### Computed volume per atom, formation energy and density, crystals that contain germanium

The table below lists the volume per atom, formation energy and density of 14 crystals that contain germanium, which we calculate with RPBE in SIESTA. The formula gives the mean atomic mass, so no calculation enters it.

```
crystal	structure	volume per atom (Å³)	mean atomic mass (u)	formation energy (eV/atom)	density (g/cm³)
SiGe2Pb	Cm	28.5	95.14	0.189	5.538
Si9GeSn6	R3m	27.0	64.85	0.160	3.990
GeSn6Pb9	R3m	42.0	165.61	0.158	6.542
SiGe2Sn	P-4m2	27.0	73.01	0.080	4.493
SiGe	C2/c	22.9	50.36	0.024	3.657
ZnGeN2	P3m1	12.5	41.51	0.019	5.527
MgGeN2	P3m1	12.9	31.24	-0.313	4.016
ZrTaSiGe	Pm	17.6	93.22	-0.472	8.814
La2CdGe	Amm2	30.8	115.72	-0.545	6.236
ZrTiSiGe	Pm	17.5	59.95	-0.703	5.683
Sc2GeTe4	Cccm	31.0	96.13	-0.807	5.157
Sc2GeTe4	Cmme	30.9	96.13	-0.809	5.168
SiGeO4	C222_1	15.0	27.45	-1.891	3.039
Zr2GeO6	C2	21.3	39.01	-2.562	3.045
```

At the top of the range for volume per atom stands GeSn6Pb9 with 42.0 Å³. At the bottom stands ZnGeN2 with 12.5 Å³. The table shows a tendency for mean atomic mass and volume per atom to rise together. Compare ZnGeN2 with SiGeO4: ZnGeN2 has the higher mean atomic mass, 41.51 u against 27.45 u, while its volume per atom of 12.5 Å³ is smaller than the 15.0 Å³ of SiGeO4.